Calculated density and band gap for crystals of the WC type

The density and band gap shown here for 8 crystals of the WC type were obtained by calculation, with PBE as the method and the unnamed code as the program. The mean atomic mass comes straight from the formula and is not an outcome of the calculations.

```
crystal	density (g/cm³)	band gap (eV)	mean atomic mass (u)
BiC	10.34	0.0	110.50
SrO	4.96	2.8	51.81
AlNi	5.65	0.0	42.84
YN	5.74	0.1	51.46
MgO	3.34	3.0	20.15
CaO	3.29	3.3	28.04
NbAs	7.84	0.0	83.91
AlCo	5.80	0.0	42.96
```

There is an inverse tendency here: a higher density usually comes with a smaller band gap. The tendency does not always hold. For YN the density is 5.74 g/cm³, for AlNi it is 5.65 g/cm³. The band gap of YN is 0.1 eV, which is larger than the 0.0 eV of AlNi. The series MgO 3.0 eV, CaO 3.3 eV, SrO 2.8 eV replaces one element by the next one down its group, but the band gap shows no steady trend.

The volumes from PBE are usually slightly larger than measured ones, and the densities therefore slightly lower.